### Net spin moments per atom across crystals that contain hafnium

Here we turn to 9 crystals that contain hafnium. Their net spin moments per atom, as calculated with PW91 in SIESTA 5.4.2, are listed in the table that follows. The starting point for these calculations was a set of structures already relaxed with PBE. Only the mean atomic mass stands apart from the calculated values, because it is determined by the formula.

```
crystal            mean atomic mass (u)  net moment per atom (μB)
HfFe6Si6 (P6/mmm)                 52.47                     0.597
Hf2CrN3 (P-3m1)                   75.17                     0.338
HfV3O8 (Pm)                       38.28                     0.250
Sr2HfRuO6 (I4/m)                  55.08                     0.198
BaHfTi2O6 (R32)                   50.75                     0.172
HfTi2PbO6 (R32)                   57.74                     0.169
HfVO4 (Pc)                        48.90                     0.167
HfTiV2O8 (P2)                     38.02                     0.167
HfFe2PbO6 (R3)                    59.34                     0.000
```

Comparing the mean atomic mass with the net spin moment per atom, we find no clear pattern connecting the two for these crystals. In the table, HfFe6Si6 has the largest net spin moment per atom and HfFe2PbO6 the smallest, with values of 0.597 μB and 0.000 μB respectively.